Crystals of three elements: mean nearest-neighbour distance, formation energy and minimum direct gap

Table 1 lists the mean nearest-neighbour distance, formation energy and minimum direct gap of 14 crystals of three elements, calculated at the PBE level with GPAW.

```
crystal	mean nearest-neighbour distance (Å)	formation energy (eV/atom)	minimum direct gap (eV)
TaInC2 (P6_3mc)	2.07	0.4583	1.1
HgPb2S3 (P-3m1)	2.91	-0.3655	0.5
GaAlAs2 (C2)	2.49	-0.4148	0.9
Zn3Te2Se (P3m1)	2.57	-0.5275	0.6
TiCu4S4 (I-42m)	2.33	-0.6193	1.7
ScAlP2 (R3m)	2.43	-0.7567	1.9
KAgBr2 (P4/mmm)	3.27	-0.9478	0.8
RbAuBr3 (C2/m)	2.70	-0.9535	0.8
Mg6Se5S (P3m1)	2.56	-1.2873	2.7
Mg6TeS5 (P3m1)	2.49	-1.3178	1.3
ZnSO4 (Pnma)	1.58	-1.3606	3.9
CaSnO2 (R3m)	2.20	-1.8913	2.4
Mg5ZnO6 (C2/m)	2.12	-2.4524	3.5
Sc2SeO2 (I4/mmm)	2.29	-2.8739	2.0
```

- There is a clear tendency for the mean nearest-neighbour distance to be smaller in crystals whose minimum direct gap is larger.
- One departure from this trend involves Mg6Se5S and TaInC2: although the minimum direct gap of Mg6Se5S is larger (2.7 eV versus 1.1 eV), its mean nearest-neighbour distance, 2.56 Å, is larger than that of TaInC2, 2.07 Å.
- KAgBr2 shows the largest mean nearest-neighbour distance in the set, 3.27 Å, and ZnSO4 the smallest, 1.58 Å.